For 8 boron-doped crystals I calculated change in volume per atom, distance to the site's neighbours and maximum gap near the Fermi level with GFN1-xTB. The runs were done in tblite, and the results are in the table.

```json
[
  {"crystal": "GeC", "crystal structure": "P6_3mc", "defect": "B-doped, cell of 36 atoms", "change in volume (%)": -3.033, "mean distance to neighbours (Å)": 1.75, "max. gap near the Fermi level (eV)": 3.005},
  {"crystal": "SiGe5", "crystal structure": "Imm2", "defect": "B-doped, +1% biaxial strain in the (001) plane, cell of 30 atoms", "change in volume (%)": -2.438, "mean distance to neighbours (Å)": 2.17, "max. gap near the Fermi level (eV)": 0.214},
  {"crystal": "Si5SnC6", "crystal structure": "Cm", "defect": "B-doped, cell of 36 atoms", "change in volume (%)": -2.259, "mean distance to neighbours (Å)": 1.78, "max. gap near the Fermi level (eV)": 2.482},
  {"crystal": "C", "crystal structure": "diamond", "defect": "B-doped, cell of 32 atoms", "change in volume (%)": 0.928, "mean distance to neighbours (Å)": 1.59, "max. gap near the Fermi level (eV)": 5.910},
  {"crystal": "Ge", "crystal structure": "P4_32_12", "defect": "B-doped, cell of 24 atoms", "change in volume (%)": -3.525, "mean distance to neighbours (Å)": 2.22, "max. gap near the Fermi level (eV)": 0.565},
  {"crystal": "SiC", "crystal structure": "Cmc2_1", "defect": "B-doped, +2% biaxial strain in the (11-20) plane, cell of 32 atoms", "change in volume (%)": 0.618, "mean distance to neighbours (Å)": 2.00, "max. gap near the Fermi level (eV)": 1.803},
  {"crystal": "Si7SnC8", "crystal structure": "Cm", "defect": "B-doped, cell of 32 atoms", "change in volume (%)": 1.275, "mean distance to neighbours (Å)": 2.02, "max. gap near the Fermi level (eV)": 1.697},
  {"crystal": "SiGe", "crystal structure": "P3m1", "defect": "B-doped, cell of 24 atoms", "change in volume (%)": -3.638, "mean distance to neighbours (Å)": 2.22, "max. gap near the Fermi level (eV)": 0.210}
]
```

5 of the crystals contain carbon. Their mean distance to the site's neighbours is 1.83 Å, compared with 2.20 Å for the rest. In most cases, the crystal with the larger maximum gap near the Fermi level has the smaller distance to the site's neighbours. B-doped Ge goes against this: its maximum gap near the Fermi level is larger than that of B-doped SiGe5 (0.565 eV against 0.214 eV), yet its distance to the site's neighbours is larger (2.22 Å against 2.17 Å).